**Table of distance to the site's neighbours, maximum gap near the Fermi level and change in volume per atom for sulfur-doped crystals**

Calculated here with HSE06 in the unnamed code: distance to the site's neighbours, maximum gap near the Fermi level and change in volume per atom of 20 sulfur-doped crystals, one row per crystal.

```
crystal    crystal structure                     defect  mean distance to neighbours (Å)  max. gap near the Fermi level (eV)  change in volume (%)
MgAl2O4               spinel  S-doped, cell of 56 atoms                           2.2596                               5.938                   2.2
Sr2Hf3O8                C2/m  S-doped, cell of 26 atoms                           2.5160                               5.150                   2.9
CaSiO3      cubic perovskite  S-doped, cell of 40 atoms                           2.0946                               4.320                   4.6
CaTiGeO5                C2/c  S-doped, cell of 32 atoms                           2.1062                               4.218                   4.5
NbAlO4                  C2/m  S-doped, cell of 48 atoms                           2.1945                               4.092                   2.5
NiO                     R-3m  S-doped, cell of 28 atoms                           2.2383                               4.068                   4.2
Sr2NbAlO6              Fm-3m  S-doped, cell of 40 atoms                           2.2662                               3.998                   4.3
Ga4GeO8                 C2/m  S-doped, cell of 39 atoms                           2.2824                               3.777                   1.5
MgTa2O6             P4_2/mnm  S-doped, cell of 36 atoms                           2.3235                               3.151                   3.4
Sr3MoO6               P2_1/c  S-doped, cell of 40 atoms                           2.5241                               3.106                   2.5
MgTe                     R3m  S-doped, cell of 24 atoms                           2.5240                               3.068                  -3.3
YVO4                  I4_1/a  S-doped, cell of 24 atoms                           2.1328                               2.906                   4.9
GeSe2                  I-42d  S-doped, cell of 48 atoms                           2.2413                               2.671                  -0.4
SrCuSeF               P4/nmm  S-doped, cell of 32 atoms                           2.4151                               2.466                  -0.9
AlAgO2                Pna2_1  S-doped, cell of 32 atoms                           2.2515                               1.893                   3.7
Ba2LaRuO6                R-3  S-doped, cell of 30 atoms                           2.3451                               1.797                   3.5
InCuO2                  R-3m  S-doped, cell of 28 atoms                           2.0280                               1.746                   3.8
GaAgO2                Pna2_1  S-doped, cell of 32 atoms                           2.2575                               1.411                   3.0
BiSeO                 I4/mmm  S-doped, cell of 30 atoms                           2.2164                               1.083                  -0.8
AuO                   P2_1/c  S-doped, cell of 32 atoms                           2.2514                               0.976                   2.3
```

At the top of the range sits S-doped MgAl2O4, with a maximum gap near the Fermi level of 5.938 eV. S-doped AuO is at the bottom with 0.976 eV. For this set, maximum gap near the Fermi level shows no obvious dependence on change in volume per atom. Those that contain selenium, 3 in number, average a maximum gap near the Fermi level of 2.073 eV. For the other crystals the mean is 3.271 eV.